Band gaps in crystals of space group P1 from calculations

I calculated the band gaps of 6 crystals of space group P1 with LDA. The program used was the unnamed code. The results are collected in the table. The mean atomic mass follows from the formula alone. No calculation was needed for it.

```
crystal,band gap (eV),mean atomic mass (u)
GaAlN2,3.20,31
NbON,1.47,41
ScAl3N4,3.33,23
H,8.44,1
Ta,0.00,181
AlN,4.32,20
```

I sorted the table once by mean atomic mass and once by band gap. The second order is the first one reversed, without exception. The largest band gap in the table belongs to H (8.44 eV). The smallest band gap belongs to Ta (0.00 eV).